The table lists the surface energy and work function of 11 films with (10-10) faces. All values were calculated with PBE in Quantum ESPRESSO 7.5.

| crystal | crystal structure | film | surface energy (J/m²) | work function (eV) |
|---|---|---|---|---|
| SiC(10-10) | NiAs type | 9.9 Å | 3.0 | 5.99 |
| Au(10-10) | hcp | 5.0 Å | 0.6 | 5.53 |
| CoIr(10-10) | NiAs type | 4.6 Å | 2.2 | 5.18 |
| CoCu(10-10) | NiAs type | 4.3 Å | 1.7 | 4.79 |
| FeGe(10-10) | P6/mmm | 10.0 Å | 1.4 | 4.35 |
| ZrGe(10-10) | NiAs type | 9.9 Å | 1.1 | 4.32 |
| Hf2NbN3(10-10) | P-3m1 | 11.0 Å | 2.3 | 4.13 |
| ZrHf2C3(10-10) | P-3m1 | 5.7 Å | 3.8 | 4.02 |
| V2AlC(10-10) | P6_3/mmc | 7.6 Å | 3.1 | 4.02 |
| SrMg2(10-10) | P6_3/mmc | 11.2 Å | 0.5 | 2.77 |
| K5AuSb2(10-10) | R-3m | 6.9 Å | 0.3 | 2.47 |

SiC(10-10) has the largest work function in the table, 5.99 eV. K5AuSb2(10-10) has the smallest work function, 2.47 eV. Knowing the work function of a crystal here does not help predict its surface energy.